Calculated volume per atom and Young's modulus for crystals of 5 elements

Table of volume per atom and Young's modulus for 9 crystals of 5 elements. The calculations were done in UPET 0.3.1 with PET-OMat-S.

```
crystal         structure  volume per atom (Å³)  Young's modulus (GPa)
Y2Re4SiGeC2          Amm2                16.009                    191
NbCrW2AsP              Pm                15.194                    276
Al8CoPtRh4Ru2        I4mm                13.443                    253
MgMnCu4Si2S8           Pm                18.777                     78
Mg3ZnTe2SeS            Pm                28.448                     42
AlGa6In5Sb9As3         Cm                30.987                     61
ScAl6Ga3In2P12         P1                22.186                     94
Al6Co2NiPtRh2        Imm2                12.925                    124
Nb4Zn2Al6AgSi3       Pmm2                15.761                    195
```

On the whole, crystals with a higher Young's modulus have a smaller volume per atom, though not every pair follows this. Not every pair follows it. For NbCrW2AsP the Young's modulus is 276 GPa and for Al6Co2NiPtRh2 it is 124 GPa, but the volume per atom of NbCrW2AsP (15.194 Å³) is larger than that of Al6Co2NiPtRh2 (12.925 Å³). The volume per atom runs from 12.925 Å³ for Al6Co2NiPtRh2 up to 30.987 Å³ for AlGa6In5Sb9As3.